The following table collects the calculated density and lattice parameter a of 11 crystals of the CsCl type. The calculations were carried out in VASP at the LDA level. The mean atomic mass given in the table is not a result of the calculations but follows directly from the chemical formula.

| crystal | density (g/cm³) | mean atomic mass (u) | a (Å) |
|---|---|---|---|
| CoH | 7.8 | 30.0 | 2.336 |
| LuPd | 12.4 | 140.7 | 3.356 |
| RbBr | 4.4 | 82.7 | 3.973 |
| KI | 3.9 | 83.0 | 4.125 |
| CsCl | 4.4 | 84.2 | 3.977 |
| ZrRu | 9.6 | 96.1 | 3.211 |
| CuF | 7.1 | 41.3 | 2.680 |
| SrO | 6.1 | 51.8 | 3.049 |
| LiMg | 1.4 | 15.6 | 3.346 |
| AlCu | 6.0 | 45.3 | 2.928 |
| BaSr | 3.6 | 112.5 | 4.700 |

Crystals with a higher mean atomic mass tend to have a larger lattice parameter a as well. Of LuPd and KI, it is LuPd that has the higher mean atomic mass (140.7 u, against 83.0 u for KI). Its lattice parameter a, however, is smaller: 3.356 Å against 4.125 Å. Of all crystals listed, BaSr has the largest lattice parameter a (4.700 Å) and CoH the smallest (2.336 Å). With LDA, the calculated volumes tend to fall slightly below the measured values. The densities are correspondingly somewhat too high.